# Calculated formation energy and volume per atom of crystals that contain oxygen

The table lists the formation energy and volume per atom of 7 crystals that contain oxygen, calculated with MACE-MPA-0 in MACE. Mean atomic masses are taken from the formulas, not from the calculations.

| crystal | structure | mean atomic mass (u) | formation energy (eV/atom) | volume per atom (Å³) |
|---|---|---|---|---|
| GaInBi2O6 | P-3m1 | 69.85 | -1.241 | 15.293 |
| Ta2O5 | C2/c | 63.13 | -3.021 | 12.367 |
| BaSrHfTiO6 | Pmm2 | 54.73 | -3.387 | 13.770 |
| SiGeSnPbO8 | P2 | 46.22 | -1.706 | 10.894 |
| BaCaAlRuO6 | F-43m | 40.15 | -2.373 | 12.024 |
| CaIn2Si2O8 | P-3c1 | 34.91 | -2.524 | 15.323 |
| Al4Ga3InO12 | R3 | 31.20 | -2.515 | 9.650 |

The highest formation energy in the table belongs to GaInBi2O6, -1.241 eV/atom, the lowest to BaSrHfTiO6, -3.387 eV/atom. The formation energy does not follow the volume per atom in any clear way here. For GaInBi2O6, volume per atom 15.293 Å³ and formation energy -1.241 eV/atom, for CaIn2Si2O8, 15.323 Å³ and -2.524 eV/atom: close in volume per atom, clearly apart in formation energy.